**Band gaps for a set of crystals that contain caesium**

The band gaps of 11 crystals that contain caesium were calculated with PBEsol in Elk, and the results are collected in the following table. All values refer to crystal structures that had been relaxed with PBE in an earlier step. The mean atomic mass is included for reference. It is derived from the formula rather than from the calculations.

```
crystal	mean atomic mass (u)	band gap (eV)
CsCaCl3 (cubic perovskite)	56	5.15
CsNaS (P4/nmm)	63	2.30
Cs2ZrCl6 (Fm-3m)	63	3.64
CsInCl2 (Cmcm)	80	1.90
CsCl (rock salt)	84	4.73
CsKPdBr4 (Pmmm)	85	1.25
CsNaTe (P4/nmm)	94	1.87
CsBr (rock salt)	106	4.16
CsMnI3 (P6_3/mmc)	114	1.76
Cs3Sb (Fm-3m)	130	0.53
CsAu (CsCl type)	165	1.02
```

With 5.15 eV, CsCaCl3 has the largest band gap of all entries, whereas the band gap of Cs3Sb, 0.53 eV, is the smallest. Mean atomic mass and band gap are negatively correlated in this set: crystals whose mean atomic mass is higher mostly have a smaller band gap. One exception concerns CsBr and CsInCl2. The mean atomic mass is higher for CsBr (106 u) than for CsInCl2 (80 u), whereas the band gap is larger for CsBr (4.16 eV) than for CsInCl2 (1.90 eV). The comparison of CsCl with CsNaS also departs from the trend. Although the mean atomic mass of CsCl is higher (84 u compared with 63 u), its band gap of 4.73 eV is larger than the 2.30 eV found for CsNaS. The 4 crystals that contain chlorine have a mean band gap of 3.86 eV, compared with 1.84 eV for the others.